# Computed band gaps of crystals that contain oxygen

The following table reports calculated values of the band gaps for 9 crystals that contain oxygen, obtained at the PBE+U level in FLEUR MaX-R8.1. Structural relaxation preceded the calculations and was performed with PBE. Unlike the other entries, the mean atomic mass is taken from the formula rather than from the calculations.

| crystal | structure | mean atomic mass (u) | band gap (eV) |
|---|---|---|---|
| ZnO | rock salt | 41 | 0.7 |
| SnO | rock salt | 67 | 0.0 |
| MnPbO4 | Cmmm | 54 | 0.0 |
| Zn2NiO3 | P-3m1 | 40 | 1.3 |
| MnSnO4 | Cmmm | 40 | 0.0 |
| LuCrO3 | R-3c | 55 | 3.0 |
| CdO | rock salt | 64 | 0.0 |
| MgO | rock salt | 20 | 4.5 |
| NiO | R-3m | 37 | 3.1 |

Taken together, the entries show the band gap falling as the mean atomic mass grows in most cases, so that a higher mean atomic mass mostly goes with a smaller band gap. One pair that goes against it is LuCrO3 and MnSnO4. Although LuCrO3 has the higher mean atomic mass, 55 u compared with 40 u, its band gap of 3.0 eV is larger than the 0.0 eV of MnSnO4. MnPbO4 and LuCrO3 have nearly the same mean atomic mass, 54 u and 55 u, but clearly different band gaps, 0.0 eV and 3.0 eV.